# Notes on crystals that contain oxygen: band gap and volume per atom

Below you find the band gap and volume per atom for 8 crystals that contain oxygen. The numbers are calculated values. We used r2SCAN+D3(BJ) in GPAW. No calculation is behind the mean atomic mass. You can read it off the formula.

| crystal | band gap (eV) | mean atomic mass (u) | volume per atom (Å³) |
|---|---|---|---|
| LiAlO2 (R-3m) | 7.475 | 16 | 8.00 |
| ZnBe3O4 (I-42m) | 5.185 | 20 | 7.94 |
| LaAlO3 (cubic perovskite) | 4.019 | 43 | 10.82 |
| AlGaO3 (R3m) | 2.483 | 29 | 10.37 |
| MgSnO2 (I4mm) | 2.433 | 44 | 16.71 |
| MnC2O6 (P2_1/c) | 2.192 | 19 | 13.35 |
| In2O (Pn-3m) | 0.000 | 82 | 20.81 |
| TeO2 (Aea2) | 0.000 | 53 | 14.22 |

Of all crystals here, In2O has the largest volume per atom: 20.81 Å³. ZnBe3O4 has the smallest volume per atom: 7.94 Å³. The volume per atom and the band gap mostly move in opposite directions here. Where the volume per atom is larger, the band gap is usually smaller. LiAlO2 and ZnBe3O4 break the pattern. LiAlO2 has the larger volume per atom, at 8.00 Å³ against 7.94 Å³. Its band gap, 7.475 eV, is larger than the 5.185 eV of ZnBe3O4. The 3 crystals that contain aluminium have a mean volume per atom of 9.73 Å³. For the others the mean is 14.61 Å³.